## Computed density of states near the Fermi level and work function of films with (110) faces

The following table collects the calculated density of states near the Fermi level and work function of 10 films with (110) faces. The calculations were carried out in GPAW 26.7.0 at the revPBE level. All calculations use structures relaxed beforehand with PBE.

| crystal | crystal structure | film | DOS within 0.2 eV of the Fermi level (states/eV per atom) | work function (eV) |
|---|---|---|---|---|
| Co2NiIr(110) | Pmmm | 4.2 Å | 1.448 | 4.95 |
| Nb(110) | bcc | 11.7 Å | 1.432 | 4.40 |
| NbC(110) | zinc blende | 3.4 Å | 1.007 | 4.09 |
| TiRu(110) | CsCl type | 8.7 Å | 0.735 | 4.39 |
| YAu(110) | CsCl type | 12.7 Å | 0.725 | 3.17 |
| Ga2SbN(110) | – | 9 Å, N at the surface | 0.656 | 4.64 |
| TiN(110) | – | 9 Å, Ti at the surface | 0.404 | 2.89 |
| LiGaAgPTe(110) | – | 10 Å, Ag at the surface | 0.284 | 4.58 |
| ZnPt(110) | P4/mmm | 18.3 Å | 0.265 | 4.54 |
| Au(110) | fcc | 13.3 Å | 0.240 | 4.42 |

A relation between the density of states near the Fermi level and the work function is not apparent from these data. The density of states near the Fermi level ranges from 0.240 states/eV per atom for Au(110) to 1.448 states/eV per atom for Co2NiIr(110). The density of states near the Fermi level hardly distinguishes TiRu(110) from YAu(110) (0.735 states/eV per atom against 0.725 states/eV per atom). The work function, however, is 4.39 eV for TiRu(110) and 3.17 eV for YAu(110).